## Crystals of space group P3m1 that contain nitrogen: densities of states near the Fermi level

I calculated the densities of states near the Fermi level of 11 crystals of space group P3m1 that contain nitrogen with rSCAN, using GPAW, and put the results in the table below. I took the crystal structures from an earlier relaxation with PBEsol and did not relax them again. The average atomic mass is fixed by the formula, so it doesn't depend on the calculations.

| crystal | DOS within 0.2 eV of the Fermi level (states/eV per atom) | mean atomic mass (u) |
|---|---|---|
| InB3AsN3 | 0.14 | 33 |
| AlInSbN | 0.19 | 69 |
| AlWN2 | 0.64 | 60 |
| GaBSbN | 0.10 | 54 |
| AlGaSbN | 0.22 | 58 |
| TiWCN | 0.14 | 64 |
| Co2NCl | 0.65 | 42 |
| Ni2NCl | 0.74 | 42 |
| Ga3InAsN3 | 0.11 | 55 |
| Al4PN3 | 0.04 | 23 |
| In4PN3 | 0.08 | 67 |

I get the highest density of states near the Fermi level for Ni2NCl, 0.74 states/eV per atom, and the lowest density of states near the Fermi level for Al4PN3, 0.04 states/eV per atom. I can't see any clear relation between the density of states near the Fermi level and the mean atomic mass in this table. The 4 crystals that contain indium have a mean density of states near the Fermi level of 0.13 states/eV per atom, the others one of 0.36 states/eV per atom. Keep in mind that these calculations say nothing about whether every crystal here can be made. Some are only hypothetical.